Formation energy and Young's modulus for a set of crystals that contain antimony

Calculations with PET-OMAD-S+D3(BJ) in UPET give the formation energy and Young's modulus for each of the 11 crystals that contain antimony in the table.

| crystal | formation energy (eV/atom) | Young's modulus (GPa) |
|---|---|---|
| AlB3Sb2As2 (Cmm2) | 0.298 | 149 |
| Al5SbAs2P2 (I-4m2) | −0.330 | 91 |
| Al3GaSbAs2P (Pm) | −0.268 | 89 |
| Al4SbAs3 (P-43m) | −0.255 | 87 |
| Bi2Sb2Te2Se3S (R3m) | −0.250 | 64 |
| ScSbTe2Se (P2_1/m) | −0.776 | 60 |
| In6Sb2AsP3 (P31m) | −0.056 | 60 |
| BiSb3S6 (R3m) | −0.401 | 59 |
| SbAsTe2Se (P2_1/m) | −0.117 | 57 |
| GaIn2Sb3 (Imm2) | −0.009 | 56 |
| CuSbTe2 (Pnma) | 0.025 | 40 |

No clear connection between the formation energy and the Young's modulus can be read from this table. A mean Young's modulus of 104 GPa is found for the 4 crystals that contain aluminium, against 57 GPa for the remaining ones. The highest Young's modulus belongs to AlB3Sb2As2, at 149 GPa. The lowest Young's modulus belongs to CuSbTe2, at 40 GPa.